# Calculated minimum direct gaps for crystals of two elements

For 18 crystals of two elements we have calculated the minimum direct gaps with TASK, and the runs were done in VASP. The results are tabulated below. The crystal structures had been relaxed beforehand with HSE06+D3. The mean atomic mass is not a calculated result. It follows directly from the formula.

```
crystal	structure	minimum direct gap (eV)	mean atomic mass (u)
H4C5	P2_1/c	3.82	7
CO2	P4_2/mnm	9.68	15
CO2	rutile	9.68	15
N2O	Pnma	7.32	15
SO2	Aea2	4.15	21
CS2	rutile	3.95	25
CS2	Cmce	4.21	25
SnF4	C2/c	4.60	39
Se2C	rutile	3.27	57
Se2C	P4_2/mnm	3.27	57
SnS2	R-3m	2.58	61
AsSe2	C2	2.15	78
MoSe2	R3m	1.75	85
Te2C	rutile	2.36	89
Te2C	P4_2/mnm	2.35	89
Te2C	Pbcn	1.64	89
SnSe2	CdI2 type	1.93	92
InSe	R3m	1.61	97
```

- Averaged over the 4 crystals that contain oxygen, the minimum direct gap is 7.71 eV. For the remainder the average is 2.82 eV.
- By and large, the mean atomic mass falls as the minimum direct gap rises. Crystals whose minimum direct gap is larger tend to have a mean atomic mass that is lower.
- Compare SnF4 and H4C5. Although SnF4 has the larger minimum direct gap (4.60 eV, with 3.82 eV for H4C5), its mean atomic mass is higher, at 39 u against 7 u.